# Density of states near the Fermi level and Fermi velocity in a set of crystals of two elements

The following table holds calculated values. It gives the density of states near the Fermi level and Fermi velocity for 19 crystals of two elements. The calculations used RPBE in Quantum ESPRESSO 7.5. The geometries come from an earlier relaxation with PBE, a separate method. Mean atomic mass comes directly from the formula. The calculations do not produce it.

```
crystal  structure  DOS within 0.2 eV of the Fermi level (states/eV per atom)  mean atomic mass (u)  mean Fermi velocity (×10⁵ m/s)
ZnPb     CsCl type                                                      0.478                 136.3                            12.1
In2Cu    CdI2 type                                                      0.352                  97.7                            11.0
HfN      rock salt                                                      0.311                  96.2                            10.7
Ga2Cu    CdI2 type                                                      0.284                  67.7                            10.5
Pt2Si       I4/mmm                                                      0.255                 139.4                            10.4
Al2Cu    CdI2 type                                                      0.270                  39.2                             9.4
NbC      rock salt                                                      0.372                  52.5                             8.0
InSi      wurtzite                                                      0.531                  71.5                             6.9
TaW      CsCl type                                                      0.738                 182.4                             6.7
ScSb     rock salt                                                      0.178                  83.4                             6.6
TaW           Cmmm                                                      0.767                 182.4                             6.2
Co2Cu    CdI2 type                                                      0.668                  60.5                             4.1
FeSe     NiAs type                                                      1.057                  67.4                             2.8
ZrCu     CsCl type                                                      1.446                  77.4                             2.8
VN       NiAs type                                                      0.500                  32.5                             2.7
FeSe     rock salt                                                      1.836                  67.4                             2.4
ZrCu          Cmcm                                                      1.000                  77.4                             2.3
VN        wurtzite                                                      0.510                  32.5                             2.2
FeSe      wurtzite                                                      1.841                  67.4                             1.3
```

Crystals with a higher Fermi velocity mostly have a lower density of states near the Fermi level. ZnPb and ScSb form an exception. ZnPb has the higher Fermi velocity of the two, with 12.1 ×10⁵ m/s against 6.6 ×10⁵ m/s. Its density of states near the Fermi level, however, is higher, with 0.478 states/eV per atom against 0.178 states/eV per atom. Take Al2Cu 9.4 ×10⁵ m/s, Ga2Cu 10.5 ×10⁵ m/s, In2Cu 11.0 ×10⁵ m/s. These crystals differ in one element only, which moves down its group. The Fermi velocity rises every time.